Calculated surface energy, mean nearest-neighbour distance, electron affinity and minimum direct gap for films with (001) faces

This entry collects surface energy, mean nearest-neighbour distance, electron affinity and minimum direct gap of 9 films with (001) faces, each obtained with PBEsol in VASP.

\begin{tabular}{lrrrrrr}
\hline
crystal & crystal structure & film & surface energy (J/m²) & mean nearest-neighbour distance (Å) & electron affinity (eV) & minimum direct gap (eV) \\
\hline
SiN2(001) & Pa-3 & 6.7 Å & 2.55 & 1.589 & 2.7 & 3.162 \\
BeO(001) & P4\_2/mnm & 12.1 Å & 1.91 & 1.592 & 1.5 & 5.504 \\
AlGaO3(001) & C2/m & 22.2 Å & 1.32 & 1.799 & 4.8 & 1.947 \\
WPbO4(001) & I4\_1/a & 8.9 Å & 0.33 & 1.920 & 4.0 & 3.144 \\
ZnSnO3(001) & C2/m & 15.1 Å & 0.92 & 1.968 & 6.0 & 1.744 \\
Sc3Ga2N5(001) & C2/m & 9.8 Å & 1.90 & 2.023 & 4.3 & 0.884 \\
MgO(001) & rock salt & 16.8 Å & 1.03 & 2.100 & 1.5 & 3.741 \\
RhSbS(001) & P2\_13 & 6.0 Å & 1.08 & 2.370 & 4.5 & 0.350 \\
CaS(001) & rock salt & 5.6 Å & 0.48 & 2.769 & 2.4 & 2.563 \\
\hline
\end{tabular}

The electron affinity tends to run against the minimum direct gap: a larger minimum direct gap usually comes with a smaller electron affinity. Compare AlGaO3(001) with Sc3Ga2N5(001): the minimum direct gap is 1.947 eV against 0.884 eV, while the electron affinity is 4.8 eV against 4.3 eV, so the electron affinity of AlGaO3(001) is larger despite its larger minimum direct gap.